What follows is a set of 13 crystals of space group Pmm2, with the Debye temperature and longitudinal speed of sound of each worked out by calculation with PET-OMAD-S in UPET 0.3.1.

| crystal | elastic Debye temperature (K) | longitudinal speed of sound (km/s) |
|---|---|---|
| AlGaBiAs | 230.52 | 3.81 |
| GaInSbAs | 228.59 | 3.85 |
| PdPtS2 | 206.85 | 4.18 |
| GaCu6Si | 361.95 | 4.93 |
| ZrTa3Si4 | 349.17 | 5.15 |
| AgIrRu2 | 353.15 | 5.15 |
| Al3InAs3P | 336.52 | 5.29 |
| Ti2Nb2Si3Ge | 423.98 | 5.99 |
| TaWMo2N4 | 526.13 | 6.52 |
| TaNbN2 | 613.67 | 6.96 |
| VWN2 | 622.20 | 7.03 |
| HfTi3Si8 | 582.53 | 7.08 |
| Si11Ge | 528.90 | 7.63 |

For longitudinal speed of sound, Si11Ge sits at the upper end of the table with 7.63 km/s and AlGaBiAs at the lower end with 3.81 km/s. On the whole, crystals with a higher longitudinal speed of sound also have a higher Debye temperature, though the rule is not strict. The comparison of Al3InAs3P with GaCu6Si goes against the trend. With 5.29 km/s to 4.93 km/s, Al3InAs3P has the higher longitudinal speed of sound, but with 336.52 K to 361.95 K, its Debye temperature is the lower of the two. A mean longitudinal speed of sound of 4.20 km/s for the 3 crystals that contain gallium compares with 6.10 km/s for all the others.